For this report I calculated the density of states near the Fermi level and work function of 14 films with (110) faces with PBEsol, using GPAW 26.7.0, and the results are collected in the table. The atomic positions and cell shapes come from a relaxation that I had done before with LDA.

```json
[
  {"crystal": "LiInO(110)", "crystal structure": "P4/mmm", "film": "10.4 Å", "DOS within 0.2 eV of the Fermi level (states/eV per atom)": 0.1, "work function (eV)": 3.99},
  {"crystal": "TaC(110)", "crystal structure": "zinc blende", "film": "8.4 Å", "DOS within 0.2 eV of the Fermi level (states/eV per atom)": 0.3, "work function (eV)": 4.19},
  {"crystal": "Cu(110)", "crystal structure": "fcc", "film": "5.0 Å", "DOS within 0.2 eV of the Fermi level (states/eV per atom)": 0.4, "work function (eV)": 4.59},
  {"crystal": "ScSb(110)", "crystal structure": "rock salt", "film": "10.2 Å", "DOS within 0.2 eV of the Fermi level (states/eV per atom)": 0.4, "work function (eV)": 4.26},
  {"crystal": "HfC(110)", "crystal structure": "rock salt", "film": "4.9 Å", "DOS within 0.2 eV of the Fermi level (states/eV per atom)": 0.5, "work function (eV)": 3.65},
  {"crystal": "AlCo(110)", "crystal structure": "CsCl type", "film": "11.9 Å", "DOS within 0.2 eV of the Fermi level (states/eV per atom)": 0.5, "work function (eV)": 4.97},
  {"crystal": "InIrBi(110)", "crystal structure": "half-Heusler", "film": "11.4 Å", "DOS within 0.2 eV of the Fermi level (states/eV per atom)": 0.6, "work function (eV)": 4.38},
  {"crystal": "TiRu(110)", "crystal structure": "CsCl type", "film": "12.8 Å", "DOS within 0.2 eV of the Fermi level (states/eV per atom)": 0.6, "work function (eV)": 4.53},
  {"crystal": "WAs(110)", "crystal structure": "I4_1md", "film": "5.9 Å", "DOS within 0.2 eV of the Fermi level (states/eV per atom)": 0.6, "work function (eV)": 4.55},
  {"crystal": "CoNiSiSn(110)", "crystal structure": "P4mm", "film": "6.8 Å", "DOS within 0.2 eV of the Fermi level (states/eV per atom)": 0.7, "work function (eV)": 4.55},
  {"crystal": "Ba2SrMg3Sc3Cd3(110)", "crystal structure": "–", "film": "8 Å, Ba at the surface", "DOS within 0.2 eV of the Fermi level (states/eV per atom)": 1.0, "work function (eV)": 2.88},
  {"crystal": "MnFe2Si(110)", "crystal structure": "Heusler", "film": "5.8 Å", "DOS within 0.2 eV of the Fermi level (states/eV per atom)": 1.1, "work function (eV)": 4.89},
  {"crystal": "SrCa2Mg3Sc3Cd3(110)", "crystal structure": "–", "film": "8 Å, Ca at the surface", "DOS within 0.2 eV of the Fermi level (states/eV per atom)": 1.2, "work function (eV)": 3.38},
  {"crystal": "SrMgScCd(110)", "crystal structure": "–", "film": "8 Å, Sr at the surface", "DOS within 0.2 eV of the Fermi level (states/eV per atom)": 1.2, "work function (eV)": 3.18}
]
```

The work function ranges from 2.88 eV for Ba2SrMg3Sc3Cd3(110) to 4.97 eV for AlCo(110). I also checked whether the work function depends on the density of states near the Fermi level, but the values in the table show no clear link. If I only take the 3 crystals that contain cadmium, the mean work function is 3.15 eV. The other crystals give a mean of 4.41 eV.